# Outward shift of the neighbours, maximum shift of a host atom and defect formation energy of point defects in crystals that contain gallium

For each of 10 point defects in crystals that contain gallium, the outward shift of the neighbours, maximum shift of a host atom and defect formation energy were calculated with PBEsol, using GPAW, and are entered in the table.

```
crystal    crystal structure                                                defect  mean outward shift of neighbours (Å)  max. shift of a host atom (Å)  defect formation energy (eV)
AlGaInAs3               Imm2  As vacancy (next to 2 Al and 2 In), cell of 29 atoms                                  -0.3                           0.57                         2.889
Ga6SbAs5                  Cm            As vacancy (site 5 of 5), cell of 23 atoms                                  -0.2                           0.67                         2.802
GaSb                wurtzite                          Ga vacancy, cell of 35 atoms                                  -0.3                           0.42                         1.602
GaAlAs2                  R3m                   Al-on-Ga antisite, cell of 28 atoms                                   0.0                           0.01                        -0.245
YGa3                P6_3/mmc                           Y vacancy, cell of 23 atoms                                  -0.2                           0.28                         0.790
LiGaS2                Pna2_1      Li-on-S antisite (site 1 of 2), cell of 32 atoms                                   0.3                           2.25                         2.141
Ga3Sb2As               I-4m2    Sb-on-Ga antisite (next to 4 Sb), cell of 30 atoms                                   0.3                           0.25                         1.887
Ga3AlAs4                Pmm2                   As-on-Al antisite, cell of 32 atoms                                   0.1                           0.14                         2.285
AlGa5As6                  R3     As-on-Ga antisite (site 1 of 3), cell of 24 atoms                                   0.1                           0.13                         1.926
GaInAu          half-Heusler                   Ga-on-In antisite, cell of 24 atoms                                  -0.1                           0.10                        -0.041
```

Range of defect formation energy: from -0.245 eV for the Al-on-Ga antisite in GaAlAs2 up to 2.889 eV for the As vacancy in AlGaInAs3. Most crystals with a higher defect formation energy have a larger maximum shift of a host atom too, but the trend is not strict. Compare the As-on-Al antisite in Ga3AlAs4 with the Ga vacancy in GaSb: the As-on-Al antisite in Ga3AlAs4 has the higher defect formation energy (2.285 eV against 1.602 eV) but the smaller maximum shift of a host atom (0.14 Å against 0.42 Å). Each defect is neutral, and its energy assumes atoms are exchanged with the pure elements.